Density of states near the Fermi level and distance to the site's neighbours for a set of tin-doped crystals

This table contains calculated values of density of states near the Fermi level and distance to the site's neighbours for 16 tin-doped crystals. All calculations were done in the unnamed plane-wave code using PBE.

\begin{tabular}{lrrrr}
\hline
crystal & crystal structure & defect & DOS within 0.4 eV of the Fermi level (states/eV per atom) & mean distance to neighbours (Å) \\
\hline
ScBAs2 & Cm & Sn-doped, cell of 36 atoms & 0.3 & 3.1275 \\
Al3In & R-3m & Sn-doped, −1.5\% biaxial strain in the (111) plane, cell of 36 atoms & 0.4 & 3.0224 \\
Li2Mg & Cmcm & Sn-doped, cell of 36 atoms & 0.4 & 3.0985 \\
Ti2CN & P4/mmm & Sn-doped, cell of 32 atoms & 0.3 & 2.2035 \\
Tl & hcp & Sn-doped, −1\% biaxial strain in the (0001) plane, cell of 36 atoms & 0.5 & 3.5019 \\
Fe4AsP & P4mm & Sn-doped, cell of 24 atoms & 1.0 & 2.6089 \\
FeSb3 & Im-3 & Sn-doped, cell of 32 atoms & 0.7 & 2.5144 \\
LuGa5Co & P4/mmm & Sn-doped, cell of 28 atoms & 0.4 & 2.6072 \\
Hf2TiVN4 & P2/m & Sn-doped, cell of 32 atoms & 0.4 & 2.2144 \\
TaFe2 & P6\_3/mmc & Sn-doped, cell of 36 atoms & 1.2 & 2.8681 \\
In & hcp & Sn-doped, cell of 36 atoms & 0.5 & 3.3852 \\
Zn2Al5 & C2/m & Sn-doped, +1.5\% biaxial strain in the (001) plane, cell of 35 atoms & 0.4 & 2.9756 \\
AlGaAsN & P3m1 & Sn-doped, cell of 36 atoms & 0.2 & 2.5322 \\
AlCo4SiO8 & F-43m & Sn-doped, cell of 28 atoms & 0.4 & 2.0861 \\
SrAl2GaSi & P-3m1 & Sn-doped, cell of 40 atoms & 0.3 & 2.7601 \\
TiTaAl2 & P2/m & Sn-doped, cell of 36 atoms & 0.9 & 2.9473 \\
\hline
\end{tabular}

With 3.5019 Å, Sn-doped Tl has the largest distance to the site's neighbours in the table, while Sn-doped AlCo4SiO8 has the smallest, 2.0861 Å. A clear trend of the distance to the site's neighbours with the density of states near the Fermi level is not found for these crystals. Separating the 3 crystals that contain nitrogen from the others gives mean distances to the site's neighbours of 2.3167 Å and 2.8849 Å, respectively.